### Formation energy, density and volume per atom across a set of crystals that contain carbon

The workflow computed formation energy, density and volume per atom for 9 crystals that contain carbon. It used PBE as the method and VASP 6.6.1 as the program. The results are collected in the following table. The column for mean atomic mass does not come from the calculations. It is derived from the formula of each crystal.

\begin{tabular}{lrrrr}
\hline
crystal & mean atomic mass (u) & formation energy (eV/atom) & density (g/cm³) & volume per atom (Å³) \\
\hline
Ti4TaC5 (R-3m) & 43 & -0.8675 & 6.9 & 10.4 \\
Ta2Nb2VC5 (Imm2) & 66 & -0.5814 & 10.1 & 10.9 \\
TiTa4WC6 (C2/m) & 86 & -0.5872 & 13.0 & 10.9 \\
TaNbC2 (Pmmn) & 74 & -0.6327 & 11.0 & 11.3 \\
HfSi5C6 (R3) & 33 & -0.1742 & 4.8 & 11.3 \\
Hf2Nb3CN4 (Immm) & 70 & -1.2062 & 10.3 & 11.3 \\
ZrHfNbCN2 (P4/mmm) & 67 & -1.2956 & 9.4 & 11.8 \\
Zr3HfCN3 (R3m) & 63 & -1.5800 & 8.6 & 12.3 \\
NbWC (R3m) & 96 & -0.2054 & 11.9 & 13.4 \\
\hline
\end{tabular}

The highest density in the table is that of TiTa4WC6, 13.0 g/cm³. The lowest is that of HfSi5C6, 4.8 g/cm³. Crystals with a higher density mostly have a higher mean atomic mass as well.

Compare Ta2Nb2VC5 with ZrHfNbCN2. The density is 10.1 g/cm³ for Ta2Nb2VC5 and 9.4 g/cm³ for ZrHfNbCN2, so it is higher for Ta2Nb2VC5. The mean atomic mass is 66 u for Ta2Nb2VC5 and 67 u for ZrHfNbCN2, which is lower for Ta2Nb2VC5. The volume per atom of ZrHfNbCN2 is 11.8 Å³. For Ta2Nb2VC5 it is 10.9 Å³. This difference makes ZrHfNbCN2 the less dense crystal, even though its atoms are heavier. Of the crystals in the table, 4 contain hafnium. Their mean density is 8.3 g/cm³. For the rest the mean is 10.6 g/cm³.